The table below lists the transverse speed of sound, Young's modulus and mean nearest-neighbour distance of 8 crystals that contain nitrogen. All values were calculated with PET-OMAD-S in UPET.

| crystal | transverse speed of sound (km/s) | Young's modulus (GPa) | mean nearest-neighbour distance (Å) |
|---|---|---|---|
| Ga8SbP5N2 (R3m) | 2.8 | 96.74 | 2.22 |
| TiAlN2 (I-42d) | 4.5 | 204.38 | 1.92 |
| Hf3Ge3N8 (P-6) | 2.3 | 102.79 | 1.90 |
| NaTaN2 (R-3m) | 3.4 | 227.06 | 2.20 |
| TiTaNbN3 (Amm2) | 4.4 | 465.59 | 2.17 |
| YAl2InN4 (Cm) | 2.9 | 108.06 | 1.96 |
| Ga4SbP2N (P-4m2) | 2.8 | 101.35 | 2.27 |
| ScHf2N3 (Immm) | 3.9 | 409.03 | 2.24 |

As a rule, crystals with a higher transverse speed of sound also have a higher Young's modulus, though the rule does not hold in every case. We can see an exception when we compare TiAlN2 with ScHf2N3. TiAlN2 has the higher transverse speed of sound (4.5 km/s against 3.9 km/s), and yet its Young's modulus of 204.38 GPa is lower than the 409.03 GPa of ScHf2N3. The Young's modulus spans a range from 96.74 GPa for Ga8SbP5N2 up to 465.59 GPa for TiTaNbN3. These are the lowest and highest values in the table.